6 crystals of three elements. Columns: minimum optical phonon frequency, product of resistivity and mean free path and elastic constant C11. Values calculated with PBE, run in VASP.

```
crystal	min. optical phonon at Γ (cm⁻¹)	resistivity × mean free path (×10⁻¹⁶ Ω m²)	C11 (GPa)
HfTiN2 (P4/mmm)	200.12	6.380	493.08
Al3NiCu (P3m1)	156.56	14.574	219.03
Hf2TaC3 (I4/mmm)	136.46	13.202	531.70
Al3NiCu2 (P-3m1)	106.63	12.266	238.17
Al2PtRh (P4/mmm)	95.65	9.832	200.08
CuHg2Sn (Heusler)	-53.13	7.765	46.88
```

Where the elastic constant C11 is higher, the minimum optical phonon frequency is mostly higher too. Hf2TaC3 vs HfTiN2: the elastic constant C11 of Hf2TaC3 is higher (531.70 GPa vs 493.08 GPa), its minimum optical phonon frequency lower (136.46 cm⁻¹ vs 200.12 cm⁻¹). Contrary to the trend. Crystals that contain copper: 3, mean elastic constant C11 168.03 GPa. All others: mean 408.29 GPa. Of all entries, Hf2TaC3 has the highest elastic constant C11 and CuHg2Sn the lowest (531.70 GPa and 46.88 GPa). Phonon table: frequencies listed as negative are imaginary. Any imaginary frequency means the structure is unstable in this form.